# Crystals that contain sulfur: minimum direct gaps

For 17 crystals that contain sulfur we ran SCAN calculations in VASP. The table shows the resulting minimum direct gaps. The crystal structures had been relaxed with PBE before these calculations. Unlike the other columns, the mean atomic mass is taken from the formula and not from the calculations. A calculated crystal is not always one that can be made. Some of the crystals here exist only on paper, and calculations like these cannot settle the question.

```
crystal	structure	minimum direct gap (eV)	mean atomic mass (u)
AlCuS2	I-42d	2.1	38.7
Ba2Ti2SO5	Pmm2	2.1	48.2
Mn2SO	R-3m	1.8	39.5
Mg4ZnTe3S2	R3m	1.7	61.0
CdZnS2	R3m	1.7	60.5
MgPb2SeS2	Immm	1.6	97.0
Bi2S3	Pnma	1.5	102.8
NaLi4Ag3S4	P-43m	1.5	41.9
BiSbS3	Pmc2_1	1.4	85.4
BeCd2HgS4	Pm	1.3	70.3
NbAu3Se3S	R3m	0.9	119.1
Na2Bi2SeS3	Imm2	0.9	79.9
HfSnS4	Pc	0.9	70.9
ReTeS	F-43m	0.8	115.3
PbS	rock salt	0.7	119.6
Pb4Te2SeS	Pmm2	0.6	149.4
Mg2Sn2PbS5	I4/mmm	0.2	65.4
```

- Crystals that contain lead (4 of them) have a mean minimum direct gap of 0.8 eV, whereas the other crystals average 1.4 eV.
- Crystals with a higher mean atomic mass tend to have a smaller minimum direct gap, though not in every case.
- The tendency does not hold for Bi2S3 and Mg2Sn2PbS5. The mean atomic mass of Bi2S3 is 102.8 u and that of Mg2Sn2PbS5 is 65.4 u, but the minimum direct gap of Bi2S3 (1.5 eV) is larger than that of Mg2Sn2PbS5 (0.2 eV).